Below are 11 crystals that contain nickel with their volume per atom and density. Each value was computed in VASP 6.6.1 at the RPBE level.

```
crystal      structure  volume per atom (Å³)  density (g/cm³)
NiO          rock salt                  9.74              6.4
Ni3Si       Cu3Au type                 11.03              7.7
FeNi3       Cu3Au type                 11.49              8.4
AlNi3       Cu3Au type                 11.66              7.2
LuNiC2            Amm2                 11.95              9.0
AlNi         CsCl type                 12.39              5.7
NiSi2         fluorite                 13.72              4.6
NiPdIrWMo        P-3m1                 14.92             14.2
NiPdIrWMo           Cm                 14.93             14.2
NiP        zinc blende                 16.39              4.5
ZrNi3           P6/mmm                 16.82              6.6
```

In this set, the density does not follow the volume per atom. Rule used here: density = mean atomic mass / volume per atom. Units are u and Å³. The factor 1.6605 converts the result to g/cm³.